## Density of states near the Fermi level and density of crystals that contain barium

The table lists the density of states near the Fermi level and density of 7 crystals that contain barium, calculated with vdW-DF-cx in VASP 6.6.1. The mean atomic mass is not a calculated result but follows from the formula.

| crystal | structure | DOS within 0.2 eV of the Fermi level (states/eV per atom) | density (g/cm³) | mean atomic mass (u) |
|---|---|---|---|---|
| BaNbO3 | cubic perovskite | 0.25 | 6.7 | 55.65 |
| BaIr2B2 | I4/mmm | 0.25 | 10.4 | 108.68 |
| BaPt2B2 | I4/mmm | 0.27 | 10.6 | 109.82 |
| BaMn2Pb2 | I4/mmm | 0.41 | 8.4 | 132.32 |
| BaMn2Sn2 | I4/mmm | 0.41 | 6.6 | 96.93 |
| BaAl2 | cubic Laves | 0.57 | 4.2 | 63.76 |
| BaMn2In2 | I4/mmm | 1.10 | 6.3 | 95.37 |

The 3 crystals that contain manganese have a mean density of states near the Fermi level of 0.64 states/eV per atom, the others one of 0.33 states/eV per atom. As a rule, where the density is higher, the density of states near the Fermi level is lower. BaPt2B2 and BaNbO3 run against this: BaPt2B2 has the higher density (10.6 g/cm³ against 6.7 g/cm³), yet its density of states near the Fermi level is higher (0.27 states/eV per atom against 0.25 states/eV per atom).